**Formation energy, density and volume per atom: crystals of three elements**

This table holds calculated formation energy, density and volume per atom for 12 crystals of three elements. The method is PET-OMAD-S, and the program is UPET. The mean atomic mass is read off the formula. It is not an output of the calculations.

```
crystal	formation energy (eV/atom)	density (g/cm³)	mean atomic mass (u)	volume per atom (Å³)
Cd3BiP (Pmm2)	0.102	7.08	115	27.1
WSiSn (Cm)	0.079	11.22	110	16.3
Hf4CN2 (Cmme)	-1.445	13.45	108	13.3
Cd5Te2Se3 (R3m)	-0.474	5.74	105	30.5
Pd2TeSe (P-6m2)	-0.319	8.91	105	19.5
HfTa3Si4 (Pmmn)	-0.358	10.89	104	15.9
W3Si5Ge (Fmm2)	-0.362	10.35	85	13.6
MgZn3Se4 (Cc)	-0.795	4.78	67	23.3
HfTi3Si4 (P2_1/m)	-0.854	5.97	54	15.1
Na6ZnSb2 (C2/m)	-0.243	2.97	50	27.8
AlGa4P5 (I-4m2)	-0.434	3.79	46	20.2
SrMg4Si3 (P4/mmm)	-0.291	2.58	34	21.6
```

The density ranges from 2.58 g/cm³ for SrMg4Si3 up to 13.45 g/cm³ for Hf4CN2. Crystals with a higher density mostly have a higher mean atomic mass too.

Cd3BiP and HfTa3Si4 are one counterexample. The density of HfTa3Si4 (10.89 g/cm³) is higher than that of Cd3BiP (7.08 g/cm³), but the mean atomic mass of HfTa3Si4 (104 u) is lower than that of Cd3BiP (115 u). Heavier atoms would raise the density of Cd3BiP, but they are spread out more, 27.1 Å³ per atom against 15.9 Å³ for HfTa3Si4. Since density is mean atomic mass over volume per atom, Cd3BiP ends up the less dense crystal.